Young's modulus, elastic constant C44, elastic constant C12 and formation energy of crystals that contain oxygen

The table below lists the Young's modulus, elastic constant C44, elastic constant C12 and formation energy of 12 crystals that contain oxygen, calculated with PBE in VASP.

| crystal | structure | Young's modulus (GPa) | C44 (GPa) | C12 (GPa) | formation energy (eV/atom) |
|---|---|---|---|---|---|
| Ca2TaAlO6 | P4/mmm | 258 | 84 | 88.7 | -3.003 |
| BaSc2B2O7 | R32 | 46 | 8 | 48.6 | -2.992 |
| Ba2TiSnO6 | P4/mmm | 236 | 103 | 88.5 | -2.660 |
| MgBe3O4 | I-42m | 252 | 142 | 130.2 | -2.638 |
| Ca2SiCO6 | R32 | 79 | 30 | 56.6 | -2.502 |
| SrCaGe2O6 | P4/mmm | 279 | 132 | 102.9 | -2.174 |
| ScAlCu2O4 | P-3m1 | 145 | 27 | 74.9 | -2.162 |
| SnSiO4 | I4_1/amd | 219 | 77 | 53.0 | -2.055 |
| Mg2In2O5 | P6_3/mmc | 118 | 45 | 131.9 | -1.994 |
| Ba2PbO4 | I4/mmm | 110 | 37 | 35.4 | -1.974 |
| AlInHgO4 | R3m | 63 | 6 | 108.4 | -1.618 |
| Cu2O | Pn-3m | 24 | 7 | 104.8 | -0.416 |

The highest elastic constant C44 here is that of MgBe3O4, 142 GPa, and the lowest is found for AlInHgO4, 6 GPa. On the whole, the Young's modulus is higher where the elastic constant C44 is higher. The trend does not hold everywhere. Compare Ba2PbO4 and ScAlCu2O4, with an elastic constant C44 of 37 GPa and 27 GPa respectively. Although Ba2PbO4 has the higher elastic constant C44, its Young's modulus of 110 GPa is lower than the 145 GPa found for ScAlCu2O4.